For a first look at crystals that contain lead, the table shows the minimum direct gaps of 6 of them, as calculated with PBE0 in PySCF 2.15.1. Keep in mind that the structures were first relaxed with PBE, and only then were the values calculated with another method. You do not need a calculation for the mean atomic mass: it comes straight from the formula.

| crystal | structure | mean atomic mass (u) | minimum direct gap (eV) |
|---|---|---|---|
| GePb3S4 | P4/mmm | 103 | 1.3 |
| GePb3Se4 | P4/mmm | 126 | 1.1 |
| Pb2SeS | R-3m | 131 | 1.4 |
| PbIBr | P4/nmm | 138 | 3.2 |
| PbSe | P6_3/mmc | 143 | 2.3 |
| Pb2TeS | R-3m | 144 | 1.7 |

As a general tendency, the minimum direct gap is larger where the mean atomic mass is higher. Here is one case that does not fit: the mean atomic mass is 144 u for Pb2TeS and 138 u for PbIBr, while the minimum direct gap is 1.7 eV for Pb2TeS and 3.2 eV for PbIBr, so Pb2TeS has the smaller minimum direct gap of the two. Of all the crystals in the table, PbIBr has the largest minimum direct gap, 3.2 eV, and GePb3Se4 has the smallest, 1.1 eV.